The table below lists 9 films with (100) faces. For each crystal it gives the minimum direct gap, ionisation energy, electron affinity and surface energy. All values were calculated with PBEsol in Quantum ESPRESSO 7.5.

| crystal | crystal structure | film | minimum direct gap (eV) | ionisation energy (eV) | electron affinity (eV) | surface energy (J/m²) |
|---|---|---|---|---|---|---|
| YScO3(100) | C2/m | 11.6 Å | 3.70 | 5.98 | 2.28 | 0.855 |
| Sc5InN6(100) | C2/m | 9.6 Å | 0.72 | 3.50 | 2.93 | 2.784 |
| AlGaO3(100) | C2/m | 5.9 Å | 3.23 | 7.23 | 4.03 | 0.539 |
| TiGeO4(100) | Imm2 | 5.6 Å | 4.04 | 7.97 | 4.05 | 0.160 |
| Ga3AsN2(100) | Imm2 | 3.4 Å | 2.53 | 5.61 | 3.30 | 0.620 |
| MgZnHgTe3(100) | Imm2 | 4.5 Å | 1.71 | 5.29 | 3.58 | 0.239 |
| Ga3In2As5(100) | C2 | 13.8 Å | 0.85 | 4.71 | 3.89 | 0.818 |
| Mg2HgTe2Se(100) | Imm2 | 6.7 Å | 1.57 | 5.41 | 3.84 | 0.321 |
| HfO2(100) | I4_1/amd | 4.0 Å | 4.52 | 7.15 | 2.84 | 0.979 |

A pattern appears when we sort by ionisation energy. As the ionisation energy becomes higher, the minimum direct gap mostly becomes larger. Some crystals may break the pattern. Take AlGaO3(100) and YScO3(100) as a counterexample. Their ionisation energy values are 7.23 eV and 5.98 eV. Their minimum direct gap values are 3.23 eV and 3.70 eV. So AlGaO3(100) has the higher ionisation energy, but its minimum direct gap is smaller. Take the 4 crystals that contain oxygen. Their minimum direct gap averages 3.87 eV. The other crystals average 1.48 eV.